Computed substitution energy, distance to the site's neighbours and change in volume per atom of lead-doped crystals that contain antimony

The table below lists 6 lead-doped crystals that contain antimony with their substitution energy, distance to the site's neighbours and change in volume per atom, all calculated with PBEsol in VASP.

<table>
<tr><th>crystal</th><th>crystal structure</th><th>defect</th><th>substitution energy (eV)</th><th>mean distance to neighbours (Å)</th><th>change in volume (%)</th></tr>
<tr><td>Cu2Sb</td><td>P4/nmm</td><td>Pb-doped, cell of 24 atoms</td><td>0.5</td><td>2.809</td><td>0.779</td></tr>
<tr><td>Ag3SbS3</td><td>R3c</td><td>Pb-doped, cell of 28 atoms</td><td>0.0</td><td>2.711</td><td>-0.604</td></tr>
<tr><td>CaSb2</td><td>Cmcm</td><td>Pb-doped, cell of 24 atoms</td><td>0.3</td><td>3.185</td><td>0.775</td></tr>
<tr><td>Al2Ga3Sb5</td><td>R3m</td><td>Pb-doped, cell of 30 atoms</td><td>1.1</td><td>2.925</td><td>2.719</td></tr>
<tr><td>K2AgBiSb2</td><td>P-4m2</td><td>Pb-doped, cell of 24 atoms</td><td>0.0</td><td>3.005</td><td>-0.106</td></tr>
<tr><td>Al4BSbAs4</td><td>Cm</td><td>Pb-doped, cell of 30 atoms</td><td>1.7</td><td>2.784</td><td>1.946</td></tr>
</table>

The largest change in volume per atom in the table belongs to Pb-doped Al2Ga3Sb5 (2.719 %), and the smallest to Pb-doped Ag3SbS3 (-0.604 %). There is a tendency for a larger change in volume per atom to come with a higher substitution energy, with some exceptions. One exception is Pb-doped Al2Ga3Sb5 compared with Pb-doped Al4BSbAs4: Pb-doped Al2Ga3Sb5 has the larger change in volume per atom of the two (2.719 % against 1.946 %), yet its substitution energy is lower (1.1 eV against 1.7 eV). Defect energies are given for neutral defects, with atoms exchanged with the pure elements.